**Band gap and effective hole mass for a set of crystals that contain scandium**

Each row of the table is one of 7 crystals that contain scandium, and the columns give its band gap and effective hole mass. The numbers were calculated in GPAW 26.7.0 with PBE. The crystal structures were relaxed beforehand with a different method, PBEsol.

| crystal | band gap (eV) | hole mass (mₑ) |
|---|---|---|
| ScAl2InO6 (R3) | 3.537 | 1.97 |
| ScAl2GaN4 (P-42m) | 3.040 | 2.56 |
| Sc2Al3GaN6 (Cm) | 3.016 | 4.16 |
| ScGaN2 (R3m) | 2.262 | 0.84 |
| ScNbO4 (P-4m2) | 1.876 | 1.27 |
| ScAlIn2As4 (P3m1) | 0.588 | 0.21 |
| CaScBiTe2Se2 (P2/m) | 0.566 | 0.39 |

Across the table, a larger effective hole mass tends to go with a larger band gap. Sc2Al3GaN6 and ScAl2InO6 go against this tendency. Sc2Al3GaN6 has the larger effective hole mass of the two (4.16 mₑ against 1.97 mₑ), yet its band gap (3.016 eV) is smaller than that of ScAl2InO6 (3.537 eV). The mean band gap is 2.773 eV among the 3 crystals that contain gallium and 1.642 eV among the others. Of the crystals listed, ScAl2InO6 has the largest band gap (3.537 eV) and CaScBiTe2Se2 the smallest (0.566 eV).